Band gaps for a set of crystals that contain hafnium

Calculations with rev-vdW-DF2 in VASP 6.6.1 were carried out for 6 crystals that contain hafnium, and the resulting band gaps are collected in the table. Geometries were taken from a previous relaxation with PBE. The mean atomic mass in the table is not a result of the calculations but follows directly from the formula.

```
crystal,structure,mean atomic mass (u),band gap (eV)
ZrHfO4,Pmmn,56,4.180
HfTi2O6,C2,41,3.690
HfGe5N8,F-43m,47,1.443
HfNbCN,R3m,74,0.000
HfTa2VSi4,Pmm2,88,0.000
HfTa3W2N6,Pmm2,98,0.000
```

Band gap and mean atomic mass run roughly against each other: the crystals with a larger band gap mostly have a lower mean atomic mass. A counterexample is given by ZrHfO4 and HfTi2O6. Although ZrHfO4 has the larger band gap (4.180 eV against 3.690 eV), a higher mean atomic mass is obtained for it (56 u against 41 u). Of the crystals listed, 3 contain nitrogen. Their mean band gap is 0.481 eV, against 2.623 eV for the remainder.